Crystals with the fluorite structure: Fermi velocity and density of states near the Fermi level

Below are 7 crystals with the fluorite structure. The columns give their Fermi velocity and density of states near the Fermi level. These values come from PBEsol calculations in PySCF 2.15.1. Mean atomic mass is taken from the formula. It is not part of the computed results.

| crystal | mean Fermi velocity (×10⁵ m/s) | DOS within 0.2 eV of the Fermi level (states/eV per atom) | mean atomic mass (u) |
|---|---|---|---|
| SmH2 | 0.457 | 1.4 | 50.79 |
| TbH2 | 0.777 | 1.5 | 53.65 |
| ZrH2 | 2.624 | 0.5 | 31.08 |
| HfH2 | 2.927 | 0.4 | 60.17 |
| LaH2 | 5.520 | 0.3 | 46.98 |
| ScH2 | 5.814 | 0.2 | 15.66 |
| YH2 | 6.552 | 0.2 | 30.31 |

The density of states near the Fermi level mostly falls as the Fermi velocity grows. A few crystals may break this pattern. TbH2 and SmH2 go against this tendency. TbH2 has the higher Fermi velocity, 0.777 ×10⁵ m/s against 0.457 ×10⁵ m/s. Yet its density of states near the Fermi level is higher, 1.5 states/eV per atom against 1.4 states/eV per atom.